Below you find the formation energy and density of 8 crystals of space group R3m. None of these values were measured. They were calculated with PBE+D3 in CP2K. The average atomic mass is given for reference. It follows from the formula of each crystal.

```
crystal      formation energy (eV/atom)  density (g/cm³)  mean atomic mass (u)
AlGaBi2                            0.04            6.462                128.67
GaInO2                            -1.21            5.805                 54.14
In2SbAs                           -0.17            5.439                106.58
GaInTe2                           -0.36            5.407                109.94
Al2In3BiAs4                       -0.20            5.289                 90.71
Al2Ga3Sb3N2                       -0.02            5.275                 65.64
CuInS2                            -0.52            5.113                 60.62
KBrO3                             -0.69            3.115                 33.40
```

Now compare the formation energy with the mean atomic mass. Crystals with a higher formation energy mostly have a higher mean atomic mass as well. This is a tendency, not a strict rule. Here is one exception. The formation energy of Al2Ga3Sb3N2 is -0.02 eV/atom, and that of GaInTe2 is -0.36 eV/atom. So Al2Ga3Sb3N2 has the higher formation energy. But the mean atomic mass of Al2Ga3Sb3N2 is lower: 65.64 u, compared with 109.94 u for GaInTe2. Which crystal has the highest formation energy? The answer is AlGaBi2, with 0.04 eV/atom. The lowest formation energy is found for GaInO2, with -1.21 eV/atom. The table contains 3 crystals that contain aluminium. For these, the mean formation energy comes to -0.06 eV/atom. For all others it comes to -0.59 eV/atom.